The table below lists the formation energy, mean nearest-neighbour distance and band gap of 15 crystals that contain barium, calculated with PBEsol in the unnamed code.

\begin{tabular}{lrrrr}
\hline
crystal & structure & formation energy (eV/atom) & mean nearest-neighbour distance (Å) & band gap (eV) \\
\hline
BaAl2 & cubic Laves & -0.2610 & 3.138 & 0.00 \\
BaAl2Ga2 & I4/mmm & -0.3698 & 2.825 & 0.00 \\
BaAg2Ge2 & I4/mmm & -0.3828 & 2.774 & 0.00 \\
BaCaH4 & Pmn2\_1 & -0.5440 & 2.379 & 2.13 \\
Ba2CaPb3O9 & P-3m1 & -1.6672 & 2.281 & 0.00 \\
BaSn2PbO6 & P4/mmm & -1.8614 & 2.213 & 1.16 \\
Ba6AlGaO10 & I-42m & -2.5116 & 2.192 & 0.00 \\
Ba2BiSbO6 & R-3 & -2.1136 & 2.179 & 1.85 \\
Ba2ScNbO6 & P4/mmm & -3.1743 & 2.161 & 0.58 \\
BaSrCuO3 & Pmmm & -2.0765 & 2.156 & 0.00 \\
Ba3Ti2SnO9 & Cmmm & -2.9152 & 2.141 & 2.37 \\
Ba3MoO6 & C2/m & -2.6376 & 2.133 & 1.97 \\
BaCaRu2O6 & P4/mmm & -1.8092 & 2.108 & 0.00 \\
Ba2Sr3Ta2Nb2O15 & P3m1 & -3.0654 & 2.063 & 3.14 \\
BaW2O6 & C2/m & -2.4240 & 1.986 & 1.21 \\
\hline
\end{tabular}

A larger mean nearest-neighbour distance generally goes together with a higher formation energy in this table. Comparing Ba6AlGaO10 with BaCaRu2O6 gives a counterexample. The mean nearest-neighbour distance is larger for Ba6AlGaO10 (2.192 Å against 2.108 Å), while the formation energy is lower (-2.5116 eV/atom against -1.8092 eV/atom). The comparison of Ba2ScNbO6 with BaW2O6 gives one more exception. Ba2ScNbO6 has the larger mean nearest-neighbour distance (2.161 Å, against 1.986 Å for BaW2O6), while its formation energy of -3.1743 eV/atom is nonetheless lower than the -2.4240 eV/atom found for BaW2O6. BaAl2 shows the largest mean nearest-neighbour distance, 3.138 Å, whereas BaW2O6 shows the smallest, 1.986 Å.